Results for single layers that contain sulfur: density of states near the Fermi level, work function and mean nearest-neighbour distance

Using the unnamed code, PBEsol calculations were carried out for 11 single layers that contain sulfur. The table holds their calculated density of states near the Fermi level, work function and mean nearest-neighbour distance.

```json
[
  {"crystal": "ReSeS", "DOS within 0.2 eV of the Fermi level (states/eV per atom)": 0.3, "work function (eV)": 4.44, "mean nearest-neighbour distance (Å)": 2.419},
  {"crystal": "MnCrS2Br2", "DOS within 0.2 eV of the Fermi level (states/eV per atom)": 0.4, "work function (eV)": 5.24, "mean nearest-neighbour distance (Å)": 2.405},
  {"crystal": "VMoS4", "DOS within 0.2 eV of the Fermi level (states/eV per atom)": 0.4, "work function (eV)": 5.39, "mean nearest-neighbour distance (Å)": 2.346},
  {"crystal": "TaW2Se3S3", "DOS within 0.2 eV of the Fermi level (states/eV per atom)": 0.4, "work function (eV)": 5.45, "mean nearest-neighbour distance (Å)": 2.444},
  {"crystal": "CrNiS2Br2", "DOS within 0.2 eV of the Fermi level (states/eV per atom)": 0.4, "work function (eV)": 5.59, "mean nearest-neighbour distance (Å)": 2.333},
  {"crystal": "W2MoSn2S10", "DOS within 0.2 eV of the Fermi level (states/eV per atom)": 0.2, "work function (eV)": 5.73, "mean nearest-neighbour distance (Å)": 2.424},
  {"crystal": "Ta4ReS10", "DOS within 0.2 eV of the Fermi level (states/eV per atom)": 0.5, "work function (eV)": 5.75, "mean nearest-neighbour distance (Å)": 2.425},
  {"crystal": "ZrVS4", "DOS within 0.2 eV of the Fermi level (states/eV per atom)": 0.5, "work function (eV)": 5.77, "mean nearest-neighbour distance (Å)": 2.403},
  {"crystal": "Ta2W2MoS10", "DOS within 0.2 eV of the Fermi level (states/eV per atom)": 0.4, "work function (eV)": 5.80, "mean nearest-neighbour distance (Å)": 2.406},
  {"crystal": "TiVPbS6", "DOS within 0.2 eV of the Fermi level (states/eV per atom)": 0.3, "work function (eV)": 6.01, "mean nearest-neighbour distance (Å)": 2.353},
  {"crystal": "LaNdS6", "DOS within 0.2 eV of the Fermi level (states/eV per atom)": 0.6, "work function (eV)": 6.11, "mean nearest-neighbour distance (Å)": 2.712}
]
```

No clear relation between the density of states near the Fermi level and the mean nearest-neighbour distance appeared in this table. The mean nearest-neighbour distance was largest for LaNdS6, with 2.712 Å, and smallest for CrNiS2Br2, with 2.333 Å.